# Defect formation energy and gap between filled and empty levels of sulfur interstitials

The table lists the defect formation energy and gap between filled and empty levels of 18 sulfur interstitials, calculated with PBEsol in VASP.

```json
[
  {"crystal": "ZnCu2SnSe2S2", "crystal structure": "Fmm2", "defect": "S interstitial, cell of 33 atoms", "defect formation energy (eV)": 1.71, "gap between filled and empty levels (eV)": 0.00},
  {"crystal": "GaCuTeS", "crystal structure": "R3m", "defect": "S interstitial, cell of 29 atoms", "defect formation energy (eV)": 1.26, "gap between filled and empty levels (eV)": 0.14},
  {"crystal": "Cd5Te2SeS2", "crystal structure": "R3m", "defect": "S interstitial, cell of 31 atoms", "defect formation energy (eV)": 0.92, "gap between filled and empty levels (eV)": 0.17},
  {"crystal": "CdHg2S3", "crystal structure": "P3m1", "defect": "S interstitial, cell of 25 atoms", "defect formation energy (eV)": 1.41, "gap between filled and empty levels (eV)": 0.33},
  {"crystal": "Pb5Se2S3", "crystal structure": "R-3m", "defect": "S interstitial, cell of 31 atoms", "defect formation energy (eV)": 1.28, "gap between filled and empty levels (eV)": 0.37},
  {"crystal": "Cd2SeS", "crystal structure": "R3m", "defect": "S interstitial, cell of 29 atoms", "defect formation energy (eV)": 1.28, "gap between filled and empty levels (eV)": 0.66},
  {"crystal": "AlGaS3", "crystal structure": "C2/m", "defect": "S interstitial, cell of 31 atoms", "defect formation energy (eV)": 1.60, "gap between filled and empty levels (eV)": 0.79},
  {"crystal": "Sc2SO2", "crystal structure": "P6_3/mmc", "defect": "S interstitial, cell of 31 atoms", "defect formation energy (eV)": 3.89, "gap between filled and empty levels (eV)": 0.80},
  {"crystal": "Mg6Te4SeS", "crystal structure": "C2/m", "defect": "S interstitial, cell of 37 atoms", "defect formation energy (eV)": 0.38, "gap between filled and empty levels (eV)": 0.80},
  {"crystal": "SrMg2CS", "crystal structure": "P3m1", "defect": "S interstitial, cell of 31 atoms", "defect formation energy (eV)": -0.37, "gap between filled and empty levels (eV)": 0.95},
  {"crystal": "CdZnS2", "crystal structure": "P3m1", "defect": "S interstitial, cell of 33 atoms", "defect formation energy (eV)": 1.52, "gap between filled and empty levels (eV)": 1.00},
  {"crystal": "Zn3CdSeS3", "crystal structure": "Cm", "defect": "S interstitial, cell of 33 atoms", "defect formation energy (eV)": 1.95, "gap between filled and empty levels (eV)": 1.13},
  {"crystal": "Zn4Te3S", "crystal structure": "P-43m", "defect": "S interstitial, cell of 33 atoms", "defect formation energy (eV)": 0.94, "gap between filled and empty levels (eV)": 1.25},
  {"crystal": "K2HfSb2S6", "crystal structure": "P-3", "defect": "S interstitial, cell of 34 atoms", "defect formation energy (eV)": 0.71, "gap between filled and empty levels (eV)": 1.46},
  {"crystal": "Al2S3", "crystal structure": "R-3c", "defect": "S interstitial, cell of 31 atoms", "defect formation energy (eV)": 2.66, "gap between filled and empty levels (eV)": 1.55},
  {"crystal": "Zn2BeCdS4", "crystal structure": "P3m1", "defect": "S interstitial, cell of 33 atoms", "defect formation energy (eV)": 1.37, "gap between filled and empty levels (eV)": 1.70},
  {"crystal": "Na2S", "crystal structure": "antifluorite", "defect": "S interstitial, cell of 49 atoms", "defect formation energy (eV)": 0.82, "gap between filled and empty levels (eV)": 1.97},
  {"crystal": "BaNa2S2", "crystal structure": "P-3m1", "defect": "S interstitial, cell of 31 atoms", "defect formation energy (eV)": 0.61, "gap between filled and empty levels (eV)": 2.51}
]
```

Of all the entries, the S interstitial in BaNa2S2 has the largest gap between filled and empty levels, at 2.51 eV. The smallest gap between filled and empty levels, 0.00 eV, is found for the S interstitial in ZnCu2SnSe2S2. No clear link between the gap between filled and empty levels and the defect formation energy appears in these data.

The pure elements serve as the reservoir for exchanged atoms, and all defects are neutral.